# Crystals that contain antimony and their density, volume per atom and formation energy

This table covers 10 crystals that contain antimony. Their density, volume per atom and formation energy were calculated with PBEsol using VASP 6.6.1. The mean atomic mass is not a calculated result. It follows from the chemical formula.

```
crystal              density (g/cm³)  mean atomic mass (u)  volume per atom (Å³)  formation energy (eV/atom)
In4B2Sb3P3 (P3m1)              5.370                    78                  24.2                        0.13
Ni4CuAgSnSb (I-4m2)            9.926                    81                  13.5                       -0.12
Al4Sb3P (Amm2)                 3.891                    63                  26.9                       -0.17
Mn2CuSbSe4 (Cm)                5.455                    76                  23.2                       -0.19
Al5GaSb4P2 (Cm)                4.015                    63                  26.0                       -0.19
Nb6AlSb (Pm-3)                 8.381                    88                  17.5                       -0.25
Ni2Sb2PCl (P2_1)               6.781                    71                  17.4                       -0.29
Rh3IrSb4Se4 (R3)               9.216                   109                  19.6                       -0.57
BiSbO4 (P-4m2)                 8.615                    66                  12.7                       -1.18
La4BiSbO4 (P4/nmm)             6.999                    95                  22.5                       -2.76
```

In most cases, a crystal whose density is higher has a smaller volume per atom. Against the trend, Rh3IrSb4Se4 combines a higher density than Ni2Sb2PCl (9.216 g/cm³ versus 6.781 g/cm³) with a larger volume per atom (19.6 Å³ versus 17.4 Å³). The higher density of Rh3IrSb4Se4 compared with Ni2Sb2PCl, despite its larger volume per atom, comes from the mean atomic mass, which is 109 u for Rh3IrSb4Se4 and 71 u for Ni2Sb2PCl. Since density is this mass divided by the volume per atom, the mass difference decides the result. Such calculations leave open whether every crystal here can be made. Several are known only on paper.